Mean nearest-neighbour distance and density of states near the Fermi level across a set of crystals of four elements

This table collects calculated values for 9 crystals of four elements. The properties shown are mean nearest-neighbour distance and density of states near the Fermi level, and every value comes from PBEsol calculations in Quantum ESPRESSO 7.5.

```
crystal     structure  mean nearest-neighbour distance (Å)  DOS within 0.2 eV of the Fermi level (states/eV per atom)
TaNbAsP          Imm2                                 2.54                                                       0.16
HfTa2NbC4      I4/mmm                                 2.24                                                       0.29
HfTaNbC3         Imm2                                 2.23                                                       0.29
NiCuBC           Amm2                                 1.82                                                       0.36
HfCoCu2Se4      I-42m                                 2.38                                                       0.39
Ti4Al2CN        P-3m1                                 2.26                                                       0.44
HfTa2SiC2       P-3m1                                 2.28                                                       0.58
HfTi2V2N5        Immm                                 2.07                                                       0.63
Ti3W2MoSi3       I4mm                                 2.64                                                       0.81
```

The mean nearest-neighbour distance spans a range from 1.82 Å for NiCuBC up to 2.64 Å for Ti3W2MoSi3. These are the smallest and largest values in the table. If we compare the mean nearest-neighbour distance with the density of states near the Fermi level, no clear pattern appears. Knowing one of them here does not tell us much about the other.